Band gaps of crystals of three elements

With LDA in SIESTA 5.4.2, the band gaps were calculated for 8 crystals of three elements. The results are listed in the table. Relaxation of the structures was done beforehand, with r2SCAN. The mean atomic mass is not a result of the calculations. It follows from the formula.

| crystal | structure | mean atomic mass (u) | band gap (eV) |
|---|---|---|---|
| BaPdTe | I4_1md | 124 | 0.43 |
| PtRhW6 | P4/mmm | 175 | 0.00 |
| Nb2Cd3As4 | P-43m | 91 | 0.00 |
| WMo3Si8 | C2/m | 58 | 0.00 |
| CuAu2Sn3 | Cm | 136 | 0.00 |
| Ga4GeO8 | C2/m | 37 | 2.13 |
| Ca3WO6 | R-3 | 40 | 3.24 |
| MgZnO2 | I4_1/amd | 30 | 2.01 |

If only the 3 crystals that contain oxygen are taken, the mean band gap is 2.46 eV. For the others, the mean is 0.09 eV. When the crystals are compared, a higher mean atomic mass is usually matched by a smaller band gap. Against this tendency, the band gap of BaPdTe (0.43 eV) is larger than that of WMo3Si8 (0.00 eV), although BaPdTe has a higher mean atomic mass (124 u against 58 u). Ca3WO6 and MgZnO2 form a further exception. Mean atomic mass: 40 u for Ca3WO6, 30 u for MgZnO2. So the higher mean atomic mass belongs to Ca3WO6. Band gap: 3.24 eV for Ca3WO6, 2.01 eV for MgZnO2. Against the tendency, the band gap of Ca3WO6 is larger.